**Computed lattice parameter a, density and formation energy for crystals of space group Im-3m that contain platinum**

Listed here are 7 crystals of space group Im-3m that contain platinum together with their lattice parameter a, density and formation energy. All values were obtained from PBEsol calculations carried out in Quantum ESPRESSO.

| crystal | a (Å) | density (g/cm³) | formation energy (eV/atom) |
|---|---|---|---|
| Hg4Pt | 6.224 | 13.740 | −0.138 |
| Zr4Pt7Ge6 | 8.257 | 12.780 | −0.771 |
| Tl4Pt | 6.549 | 11.973 | 0.138 |
| Ag4Pt | 5.985 | 9.707 | 0.517 |
| Al3Ni4Pt | 5.777 | 8.799 | −0.564 |
| Al4Ni3Pt | 5.847 | 7.961 | −0.709 |
| Li4Pt | 5.771 | 3.850 | −0.152 |

The density and the formation energy of these crystals show no evident connection. Among these crystals, Ag4Pt shows the highest formation energy (0.517 eV/atom), while Zr4Pt7Ge6 shows the lowest (−0.771 eV/atom).